# Density of states near the Fermi level and Fermi velocity of crystals of two elements

For 9 crystals of two elements we calculated density of states near the Fermi level and Fermi velocity with PBEsol, using VASP, and collected the results in the table.

| crystal | structure | DOS within 0.2 eV of the Fermi level (states/eV per atom) | mean Fermi velocity (×10⁵ m/s) |
|---|---|---|---|
| InSn | CsCl type | 0.511 | 13.3 |
| NbW | P4/mmm | 0.637 | 7.4 |
| LiC | rock salt | 0.556 | 5.6 |
| Ru3W | Cu3Au type | 0.866 | 5.1 |
| NbPt | CsCl type | 1.475 | 4.6 |
| NiMo | Pmma | 0.892 | 3.3 |
| LiFe3 | Cu3Au type | 0.766 | 3.2 |
| Fe3Rh | Fm-3m | 0.654 | 2.8 |
| Ni2Pd | I4/mmm | 1.613 | 2.6 |

For the density of states near the Fermi level, the two ends of the table are InSn at 0.511 states/eV per atom and Ni2Pd at 1.613 states/eV per atom. The density of states near the Fermi level and the Fermi velocity tend to move in opposite directions: a higher density of states near the Fermi level usually comes with a lower Fermi velocity. An exception appears with NbPt (density of states near the Fermi level 1.475 states/eV per atom, Fermi velocity 4.6 ×10⁵ m/s) and Fe3Rh (density of states near the Fermi level 0.654 states/eV per atom, Fermi velocity 2.8 ×10⁵ m/s): the crystal with the higher density of states near the Fermi level, NbPt, has the higher Fermi velocity.